For 16 point defects in crystals that contain silicon, the outward shift of the neighbours, maximum shift of a host atom and defect formation energy given here were calculated with SevenNet-0, using SevenNet 0.13.0.

| crystal | crystal structure | defect | mean outward shift of neighbours (Å) | max. shift of a host atom (Å) | defect formation energy (eV) |
|---|---|---|---|---|---|
| NaTiSi2O6 | C2/c | O vacancy (site 2 of 3), cell of 39 atoms | −0.25 | 0.258 | 5.68 |
| Mg4SiSnO8 | F-43m | Si-on-Mg antisite, cell of 28 atoms | −0.04 | 0.297 | 3.67 |
| NbSi2 | P6_222 | Nb vacancy, cell of 26 atoms | −0.03 | 0.146 | 2.81 |
| Ti6Si2B | P-62m | Ti vacancy (14-fold site), cell of 26 atoms | 0.09 | 0.112 | 2.71 |
| Si4Ge | R3m | Ge vacancy (site 1 of 2), cell of 29 atoms | −0.28 | 0.292 | 2.28 |
| Ge2SiN4 | P2_1/m | N vacancy (site 3 of 4), cell of 27 atoms | −0.15 | 0.210 | 2.05 |
| Si2Ge | Imm2 | Si vacancy (next to 2 Ge and 2 Si), cell of 29 atoms | −0.21 | 0.272 | 1.87 |
| Ni3PdSi4 | Pm | Si-on-Ni antisite (site 3 of 3), cell of 32 atoms | 0.07 | 0.386 | 1.36 |
| CaNi2Si2 | I4/mmm | Ni vacancy, cell of 24 atoms | −0.08 | 0.099 | 1.21 |
| HfTaSi | Pnma | Ta-on-Hf antisite, cell of 24 atoms | −0.02 | 0.050 | 0.50 |
| Zr2HfTiSi4 | Pm | Ti-on-Zr antisite (site 2 of 2), cell of 32 atoms | −0.06 | 0.081 | 0.35 |
| Si5Ge2SnC4 | P3m1 | Si vacancy (site 3 of 5), cell of 35 atoms | 0.18 | 0.381 | −0.20 |
| SiGe5Sn2 | R3m | Ge vacancy (site 1 of 5), cell of 31 atoms | −0.55 | 2.069 | −0.21 |
| Co3PdSi4 | R3 | Co-on-Pd antisite, cell of 32 atoms | −0.07 | 0.109 | −0.50 |
| NiIr2Si6 | I4/mmm | Ni-on-Si antisite (next to 2 Ir, 2 Ni and 6 Si), cell of 36 atoms | −0.05 | 0.446 | −0.68 |
| Si3Sn2C5 | Cm | Si-on-Sn antisite (site 1 of 2), cell of 30 atoms | −0.18 | 0.196 | −2.10 |

Of all entries, the Ta-on-Hf antisite in HfTaSi has the smallest maximum shift of a host atom at 0.050 Å, and the Ge vacancy in SiGe5Sn2 the largest at 2.069 Å. In this table, the maximum shift of a host atom and the outward shift of the neighbours show no clear relation to each other. Averaged over the 4 crystals that contain tin, the maximum shift of a host atom is 0.736 Å, compared with 0.205 Å for the rest. Each defect is taken as neutral, and its energy is computed for atoms exchanged with the pure elements.